Crystals that contain hafnium, calculated mean nearest-neighbour distance, density and formation energy

The following mean nearest-neighbour distance, density and formation energy of 8 crystals that contain hafnium come from calculations I ran in SevenNet with SevenNet-0+D3(BJ). I did not calculate the mean atomic mass. It follows from the chemical formula.

```
crystal      structure  mean atomic mass (u)  mean nearest-neighbour distance (Å)  density (g/cm³)  formation energy (eV/atom)
ZrHf2SnSe8       I-42m                 99.89                                2.733            7.094                     −1.0034
Zr3HfSe6S2          Pm                 82.51                                2.619            5.807                     −1.4157
ZrHf2TiCl16         P1                 53.16                                2.362            3.387                     −1.9288
HfO2          P4_2/mnm                 70.16                                2.086            9.290                     −3.6202
HfSnO4            Cmmm                 60.20                                2.081            8.020                     −2.7129
MgHf2O5           Cmcm                 57.66                                2.020            7.215                     −3.4011
ZrHfO4            C2/m                 55.62                                2.010            6.209                     −3.4588
ZrHf2SiO8           Pm                 50.36                                1.954            7.305                     −3.2517
```

As a rule, a larger mean nearest-neighbour distance goes with a higher mean atomic mass in this table, with some exceptions. ZrHf2TiCl16 goes against this. Its mean nearest-neighbour distance is larger than that of HfSnO4 (2.362 Å against 2.081 Å), yet its mean atomic mass is lower (53.16 u against 60.20 u). The mean nearest-neighbour distance ranges from 1.954 Å for ZrHf2SiO8 to 2.733 Å for ZrHf2SnSe8.